## Gap between filled and empty levels and maximum atomic spin moment for a set of point defects in crystals that contain oxygen

The 8 point defects in crystals that contain oxygen in the table are listed with their gap between filled and empty levels and maximum atomic spin moment. These were obtained from calculations with SCAN+rVV10 in VASP. Before these calculations, the structures were relaxed with r2SCAN.

| crystal | crystal structure | defect | gap between filled and empty levels (eV) | max. spin moment of an atom (μB) |
|---|---|---|---|---|
| TiZnO3 | R3c | In-doped, cell of 40 atoms | 0.000 | 0.15 |
| CaSnO3 | R-3 | 12.5% Ga | 0.000 | 0.11 |
| ZnO | zinc blende | Co-doped, cell of 32 atoms | 0.137 | 2.61 |
| WO3 | P4/nmm | La-doped, cell of 32 atoms | 1.021 | 0.85 |
| SiO2 | P4_12_12 | 12.5% Fe | 1.152 | 3.22 |
| Ba2LaTaO6 | R-3 | Mo-doped, cell of 40 atoms | 0.422 | 0.78 |
| LiRuBi2O6 | R3 | Bi vacancy (site 1 of 2), cell of 29 atoms | 0.000 | 1.61 |
| BaO | NiAs type | Rb-doped, cell of 36 atoms | 0.000 | 0.06 |

The maximum atomic spin moment and the gap between filled and empty levels tend to rise together. An exception: Co-doped ZnO, with a larger maximum atomic spin moment than La-doped WO3 (2.61 μB against 0.85 μB), has a gap between filled and empty levels of 0.137 eV, which is smaller than the 1.021 eV of La-doped WO3. The largest maximum atomic spin moment belongs to SiO2 with 12.5% Fe (3.22 μB), the smallest maximum atomic spin moment to Rb-doped BaO (0.06 μB).